### Table of density, minimum direct gap and volume per atom for crystals that contain zirconium

This table collects the density, minimum direct gap and volume per atom of 18 crystals that contain zirconium. The values come from PBE+D3(BJ) calculations carried out in GPAW. The column of mean atomic mass derives from composition alone. Not all of these crystals need be attainable in practice. Calculations of this type cannot decide that, and some exist only on paper.

| crystal | structure | density (g/cm³) | minimum direct gap (eV) | mean atomic mass (u) | volume per atom (Å³) |
|---|---|---|---|---|---|
| ZrTiN2Cl2 | Pmm2 | 3.667 | 1.0 | 40 | 17.96 |
| MgZrO3 | P4mm | 3.837 | 2.9 | 33 | 14.16 |
| ZrTiSeS5 | Pm | 4.019 | 0.7 | 47 | 19.54 |
| ZrSn2S6 | C2/m | 4.289 | 0.8 | 58 | 22.41 |
| Zr2BrN2Cl | Pmm2 | 4.431 | 1.8 | 54 | 20.35 |
| ZrF4 | Ccce | 4.485 | 5.7 | 33 | 12.38 |
| ZrHfS6 | Pm | 4.786 | 1.1 | 58 | 20.04 |
| Zr2Se3S3 | Pm | 4.917 | 0.5 | 64 | 21.76 |
| SrZrBr2O2 | P4mm | 5.082 | 2.1 | 62 | 20.19 |
| CaZrI2O2 | P4mm | 5.263 | 2.3 | 70 | 21.93 |
| ZrAsBr | P3m1 | 5.387 | 1.6 | 82 | 25.28 |
| ZrHf2S6 | P-3m1 | 5.457 | 1.4 | 71 | 21.66 |
| ZrSn3Se8 | P-3m1 | 5.921 | 0.8 | 90 | 25.22 |
| ZrHfSe2S2 | P3m1 | 5.926 | 1.2 | 82 | 22.97 |
| ZrSn4Se10 | P-3m1 | 5.945 | 0.8 | 90 | 25.25 |
| ZrHfN2Cl2 | C2/m | 5.993 | 2.3 | 61 | 17.02 |
| ZrSe2 | Pca2_1 | 6.144 | 0.8 | 83 | 22.45 |
| ZrHf3Se4S4 | Pm | 6.419 | 0.6 | 89 | 23.09 |

A higher density generally goes with a higher mean atomic mass. Compare ZrHfN2Cl2 and ZrAsBr. The density is higher for ZrHfN2Cl2 (5.993 g/cm³) than for ZrAsBr (5.387 g/cm³), while the mean atomic mass is lower for ZrHfN2Cl2 (61 u) than for ZrAsBr (82 u). The lower density of ZrAsBr follows from the room its atoms occupy, 25.28 Å³ per atom against 17.02 Å³ for ZrHfN2Cl2. This outweighs their greater mass, since density is mean atomic mass divided by volume per atom. The density hardly separates ZrSn4Se10 (5.945 g/cm³) from ZrHfN2Cl2 (5.993 g/cm³). Their mean atomic masses, 90 u and 61 u, differ distinctly. At the two ends of the range in density stand ZrHf3Se4S4, with 6.419 g/cm³, and ZrTiN2Cl2, with 3.667 g/cm³.